For 7 crystals that contain titanium we calculated the volume per atom and density with GFN1-xTB in tblite, and the table collects those values. Unlike the other values, the mean atomic mass doesn't come from a calculation. The formula fixes it.

\begin{tabular}{lrrrr}
\hline
crystal & structure & mean atomic mass (u) & volume per atom (Å³) & density (g/cm³) \\
\hline
Ti3V2C2N3 & R3m & 31.15 & 8.698 & 5.95 \\
Ti4CN3 & Pmmm & 30.69 & 9.368 & 5.44 \\
HfTi3C3N & R3m & 46.52 & 10.098 & 7.65 \\
Ti4VCrC4 & C2/m & 34.24 & 10.454 & 5.44 \\
TiSi8SnC10 & R3m & 25.57 & 11.467 & 3.70 \\
Ti2C & I4\_1/amd & 35.91 & 12.759 & 4.67 \\
TiS & WC type & 39.96 & 15.721 & 4.22 \\
\hline
\end{tabular}

Now compare density with volume per atom: crystals with a higher density mostly have a smaller volume per atom. Not every crystal fits, though. HfTi3C3N has a density of 7.65 g/cm³ against 5.95 g/cm³ for Ti3V2C2N3, but its volume per atom, at 10.098 Å³, is larger than the 8.698 Å³ of Ti3V2C2N3.

The density of HfTi3C3N is higher than that of Ti3V2C2N3, even with a larger volume per atom. That comes down entirely to mass: the atoms of HfTi3C3N average 46.52 u, while those of Ti3V2C2N3 average 31.15 u. The volume per atom spans from 8.698 Å³ for Ti3V2C2N3 up to 15.721 Å³ for TiS. The 3 crystals that contain nitrogen have a mean volume per atom of 9.388 Å³, and the rest have one of 12.600 Å³.